## Crystals that contain scandium: minimum direct gaps

We calculated the minimum direct gaps of 19 crystals that contain scandium with WC, using GPAW, and collected the results in the table below. All structures had been relaxed with PBEsol before these calculations. The mean atomic mass is not a calculated result. It follows from the formula.

```
crystal,structure,minimum direct gap (eV),mean atomic mass (u)
ScI3O9,P6_3,3.32,43.82
YScO3,R32,4.43,36.37
ScGaCu2O4,P-3m1,1.53,38.22
Sc2AlN3,Immm,1.55,26.49
ScBO3,R-3c,4.23,20.75
ScGaO3,P6_3/mmc,2.07,32.54
ScInO3,R32,3.08,41.55
ScAuO2,P6_3/mmc,2.04,68.48
ScGaN2,P-3m1,0.99,35.67
YScAl2N4,C2/m,1.61,30.48
CuScO2,P6_3/mmc,2.33,35.12
ScInO3,R3c,2.83,41.55
ScSbO4,I4_1/amd,2.17,38.45
ScGa3O6,Cm,2.77,35.01
ScAlO3,R3c,4.81,23.99
ScAsO4,I4_1/amd,3.68,30.65
ScAlN2,P-3m1,1.31,24.99
MgSc4ZnS8,F-43m,0.88,37.57
ScNbPb2O6,Amm2,2.63,64.83
```

There is no obvious link between the mean atomic mass and the minimum direct gap here. The range of minimum direct gap runs from 0.88 eV for MgSc4ZnS8 up to 4.81 eV for ScAlO3. Averaged over the 14 crystals that contain oxygen, the minimum direct gap is 2.99 eV. For the others it is 1.27 eV. Compare YScO3 and ScGaN2. Their mean atomic mass is nearly equal, 36.37 u and 35.67 u, while their minimum direct gap clearly differs, 4.43 eV and 0.99 eV. Whether every one of these crystals can actually be made is beyond what these calculations show. Some exist only on paper.